The density and mean nearest-neighbour distance of 14 crystals that contain lithium follow. They were calculated with UPET, using PET-MAD-S 1.6. Unlike the other columns, the mean atomic mass follows from the formula.

| crystal | density (g/cm³) | mean atomic mass (u) | mean nearest-neighbour distance (Å) |
|---|---|---|---|
| CaLiPb2 (F-43m) | 6.90 | 115 | 3.304 |
| LiIn3Sb2Te2 (P-4m2) | 5.18 | 106 | 2.795 |
| LiLaSb2 (P4/nmm) | 6.04 | 97 | 3.011 |
| LiIn2Ru (Heusler) | 8.29 | 84 | 2.800 |
| LiAuO (Fddd) | 9.47 | 73 | 2.001 |
| LiNbSe3 (C2/m) | 4.93 | 67 | 2.600 |
| LiLaW2S8 (I-4) | 4.47 | 64 | 2.321 |
| LiGaAsCl (I2_12_12_1) | 3.41 | 47 | 2.401 |
| LiCuBrCl (P3m1) | 3.60 | 46 | 2.380 |
| LiAgF2 (Pmn2_1) | 4.95 | 38 | 1.967 |
| Li2NbSbO6 (R-3) | 5.15 | 32 | 1.964 |
| Li5NCl2 (R-3m) | 1.82 | 15 | 2.188 |
| Li8TiO6 (P6_3cm) | 2.35 | 13 | 1.894 |
| Li3Mg (Fm-3m) | 0.89 | 11 | 3.007 |

The highest density belongs to LiAuO, at 9.47 g/cm³. The lowest density belongs to Li3Mg, at 0.89 g/cm³. There is a positive tendency. Where the mean atomic mass is higher, the density is mostly higher too.

Not every pair fits. For LiIn3Sb2Te2 the mean atomic mass is 106 u and the density is 5.18 g/cm³. For LiAuO they are 73 u and 9.47 g/cm³. The density of LiIn3Sb2Te2 is lower, although its mean atomic mass is higher. Why is LiIn3Sb2Te2 less dense than LiAuO despite its heavier atoms? The volume per atom of LiIn3Sb2Te2 is 34.0 Å³. For LiAuO it is 12.9 Å³. Density equals mean atomic mass divided by volume per atom, and the volume difference outweighs the mass difference. Of the crystals listed, 3 contain chlorine. Mean density: 2.94 g/cm³. Mean for the remainder: 5.33 g/cm³.